**Computed Fermi velocity and volume per atom of crystals of two elements**

The table below lists 10 crystals of two elements together with their Fermi velocity and volume per atom, all of which were calculated with RPBE in GPAW.

| crystal | structure | mean Fermi velocity (×10⁵ m/s) | volume per atom (Å³) |
|---|---|---|---|
| FePt | CsCl type | 3.06 | 14.7 |
| HfRh3 | Cu3Au type | 4.07 | 15.7 |
| LiSi2 | CdI2 type | 5.43 | 19.1 |
| BSb | CsCl type | 13.50 | 16.6 |
| CuIr | CsCl type | 3.35 | 13.5 |
| Co2Cu | P4/mmm | 2.33 | 14.3 |
| CoSi2 | fluorite | 7.19 | 13.1 |
| TiN | rock salt | 6.87 | 9.8 |
| CaSi2 | CdI2 type | 6.19 | 22.3 |
| TiRu | CsCl type | 6.88 | 14.9 |

No clear trend emerges when the volume per atom is set against the Fermi velocity for the crystals listed here. The two ends of the table in volume per atom are CaSi2, with 22.3 Å³, and TiN, with 9.8 Å³, the former having the largest volume per atom and the latter the smallest volume per atom.

A close similarity in Fermi velocity does not guarantee one in volume per atom. TiN (6.87 ×10⁵ m/s) and TiRu (6.88 ×10⁵ m/s) are a case in point, with a volume per atom of 9.8 Å³ and 14.9 Å³. A mean volume per atom of 18.2 Å³ is found for the 3 crystals that contain silicon, against 14.2 Å³ for all the rest. With RPBE, volumes are usually slightly larger than measured, and this leads to densities that are slightly too low.